I ran 9 crystals with the zinc-blende structure through the unnamed plane-wave code at the revPBE+D3(BJ) level. The table gives their density and lattice parameter a.

| crystal | density (g/cm³) | a (Å) |
|---|---|---|
| BP | 3.1 | 4.484 |
| MnS | 5.0 | 4.887 |
| BAs | 5.3 | 4.742 |
| CdSe | 5.6 | 6.090 |
| CdTe | 5.8 | 6.488 |
| CuI | 6.0 | 5.936 |
| HgS | 7.5 | 5.896 |
| HgTe | 7.9 | 6.517 |
| HgSe | 8.0 | 6.151 |

Density and lattice parameter a tend to go together. Where the density is higher, the lattice parameter a is usually larger too. The trend breaks for HgS and CdSe. Their densities are 7.5 g/cm³ and 5.6 g/cm³, their lattice parameters a 5.896 Å and 6.090 Å. So HgS has the higher density but a smaller lattice parameter a. Look at HgS 5.896 Å, HgSe 6.151 Å, HgTe 6.517 Å. One element goes down its group, and the lattice parameter a goes up every time. Of all these crystals, HgTe has the largest lattice parameter a and BP the smallest. The values are 6.517 Å and 4.484 Å. Group the crystals by whether they contain mercury. The 3 that do have a mean lattice parameter a of 6.188 Å. The others come to 5.438 Å.